**The maximum atomic spin moment and density of crystals of space group Immm**

For 9 crystals of space group Immm we list here the maximum atomic spin moment and density, which were obtained from calculations with PBEsol, carried out in the unnamed plane-wave code.

| crystal | max. spin moment of an atom (μB) | density (g/cm³) |
|---|---|---|
| NaCr2AgF8 | 2.32 | 3.931 |
| MnCu2 | 3.44 | 8.402 |
| Mn3Fe6Si2Ge | 2.46 | 8.137 |
| CoNi5Pt2 | 1.91 | 13.086 |
| Li2CuO2 | 0.56 | 3.753 |
| Th2MnN3 | 1.40 | 11.184 |
| Mn5CoSi6 | 1.52 | 5.302 |
| Fe2Ni | 2.52 | 8.567 |
| Al2InFe3Co6 | 2.78 | 8.174 |

If one sets the maximum atomic spin moment against the density, no consistent pattern emerges for these crystals. Among these crystals the maximum atomic spin moment is largest for MnCu2, at 3.44 μB, and smallest for Li2CuO2, at 0.56 μB.